Data set of crystals of space group Pm with formation energy, mean nearest-neighbour distance and net spin moment per atom

Listed below are the formation energy, mean nearest-neighbour distance and net spin moment per atom of 6 crystals of space group Pm, as calculated with PBEsol in GPAW 26.7.0. Of the listed quantities, only the mean atomic mass is not a calculated result, since the formula fixes it.

```
crystal,formation energy (eV/atom),mean nearest-neighbour distance (Å),mean atomic mass (u),net moment per atom (μB)
AlFe3AuB7,-0.0509,1.930,38.9,0.010
Al2Ni2Cu3Pt3,-0.2124,2.537,94.7,0.076
MnFe3B4,-0.4610,1.961,33.2,0.671
FeCo4W3P4,-0.5481,2.238,80.6,0.224
MnCo4W3P4,-0.5614,2.252,80.5,0.249
CoPd4PtSi3,-0.5890,2.417,84.9,0.088
```

Sorting by mean nearest-neighbour distance brings out a trend: the mean atomic mass is mostly higher where the mean nearest-neighbour distance is larger, even if not in every case. Not every pair follows this. MnFe3B4 has a larger mean nearest-neighbour distance than AlFe3AuB7, 1.961 Å against 1.930 Å, yet its mean atomic mass is lower: 33.2 u against 38.9 u. The largest mean nearest-neighbour distance in the table belongs to Al2Ni2Cu3Pt3, at 2.537 Å, and the smallest to AlFe3AuB7, at 1.930 Å.